## Density of states near the Fermi level, defect formation energy, outward shift of the neighbours and maximum shift of a host atom of silicon vacancies

Listed are 8 silicon vacancies with their density of states near the Fermi level, defect formation energy, outward shift of the neighbours and maximum shift of a host atom, as calculated with PBEsol in the unnamed code.

```json
[
  {"crystal": "Ni4SiGe3", "crystal structure": "Pm", "defect": "Si vacancy, cell of 31 atoms", "DOS within 0.4 eV of the Fermi level (states/eV per atom)": 0.33, "defect formation energy (eV)": 2.38, "mean outward shift of neighbours (Å)": 0.1, "max. shift of a host atom (Å)": 0.158},
  {"crystal": "TaWSi4", "crystal structure": "C2/m", "defect": "Si vacancy (next to 5 Si, 3 Ta and 2 W), cell of 35 atoms", "DOS within 0.4 eV of the Fermi level (states/eV per atom)": 0.32, "defect formation energy (eV)": 3.23, "mean outward shift of neighbours (Å)": 0.0, "max. shift of a host atom (Å)": 0.087},
  {"crystal": "ZrTiSi4", "crystal structure": "F222", "defect": "Si vacancy (next to 9 Si, 2 Ti and 3 Zr), cell of 35 atoms", "DOS within 0.4 eV of the Fermi level (states/eV per atom)": 0.42, "defect formation energy (eV)": 2.69, "mean outward shift of neighbours (Å)": 0.0, "max. shift of a host atom (Å)": 0.098},
  {"crystal": "NiPdSi2", "crystal structure": "Pmn2_1", "defect": "Si vacancy (site 1 of 2), cell of 31 atoms", "DOS within 0.4 eV of the Fermi level (states/eV per atom)": 0.27, "defect formation energy (eV)": 1.57, "mean outward shift of neighbours (Å)": 0.0, "max. shift of a host atom (Å)": 0.168},
  {"crystal": "Ti4Si3Ge", "crystal structure": "P2/m", "defect": "Si vacancy (site 1 of 3), cell of 31 atoms", "DOS within 0.4 eV of the Fermi level (states/eV per atom)": 0.66, "defect formation energy (eV)": 2.38, "mean outward shift of neighbours (Å)": 0.0, "max. shift of a host atom (Å)": 0.105},
  {"crystal": "W2MoSi6", "crystal structure": "C2/m", "defect": "Si vacancy (next to 5 Si and 5 W), cell of 26 atoms", "DOS within 0.4 eV of the Fermi level (states/eV per atom)": 0.35, "defect formation energy (eV)": 3.08, "mean outward shift of neighbours (Å)": 0.0, "max. shift of a host atom (Å)": 0.113},
  {"crystal": "ZrTi3Si8", "crystal structure": "Amm2", "defect": "Si vacancy (next to 6 Si, 4 Ti and 2 Zr), cell of 35 atoms", "DOS within 0.4 eV of the Fermi level (states/eV per atom)": 0.31, "defect formation energy (eV)": 1.33, "mean outward shift of neighbours (Å)": 0.0, "max. shift of a host atom (Å)": 0.206},
  {"crystal": "Si4GeC", "crystal structure": "P3m1", "defect": "Si vacancy (next to 1 Ge and 3 Si), cell of 23 atoms", "DOS within 0.4 eV of the Fermi level (states/eV per atom)": 0.22, "defect formation energy (eV)": 1.53, "mean outward shift of neighbours (Å)": -0.4, "max. shift of a host atom (Å)": 0.440}
]
```

The highest density of states near the Fermi level, 0.66 states/eV per atom, belongs to the Si vacancy in Ti4Si3Ge, the lowest, 0.22 states/eV per atom, to the Si vacancy in Si4GeC. Maximum shift of a host atom and density of states near the Fermi level tend to move in opposite directions, a larger maximum shift of a host atom mostly going with a lower density of states near the Fermi level. The tendency does not hold for the Si vacancy in Ti4Si3Ge and the Si vacancy in TaWSi4: the maximum shift of a host atom of the Si vacancy in Ti4Si3Ge is larger (0.105 Å against 0.087 Å), while its density of states near the Fermi level is higher (0.66 states/eV per atom against 0.32 states/eV per atom). Averaged over the 3 crystals that contain titanium, the density of states near the Fermi level is 0.46 states/eV per atom, compared with 0.30 states/eV per atom for the rest.